**Elastic constant C33, shear modulus and elastic constant C13, crystals that contain caesium**

The table lists elastic constant C33, shear modulus and elastic constant C13 for 8 crystals that contain caesium, calculated with PBEsol in VASP.

```
crystal             C33 (GPa)  shear modulus (GPa)  C13 (GPa)
CsTiTlCl6 (P3m1)        11.89                 5.43        3.1
Cs2AlCuCl6 (P-3m1)      44.84                 6.88        5.7
CsN3 (P4/mmm)           51.71                 5.41       10.9
CsBi (P4/mmm)           63.07                19.95       12.1
CsKMgTe2 (P-4m2)        36.10                 6.77       15.1
CsGeI2F (P4/mmm)        73.22                15.46       15.9
CsLiS (P4/nmm)          26.50                15.15       15.9
CsLuF4 (R-3m)          108.97                27.08       35.1
```

Shear modulus is highest for CsLuF4 (27.08 GPa) and lowest for CsN3 (5.41 GPa). A higher shear modulus generally goes with a higher elastic constant C13 here, though not in every case. Compare CsBi and CsLiS. CsBi has a higher shear modulus (19.95 GPa vs 15.15 GPa), but its elastic constant C13 is lower: 12.1 GPa vs 15.9 GPa. Calculations like these say nothing on whether all the crystals can be made. Some of them exist only on paper.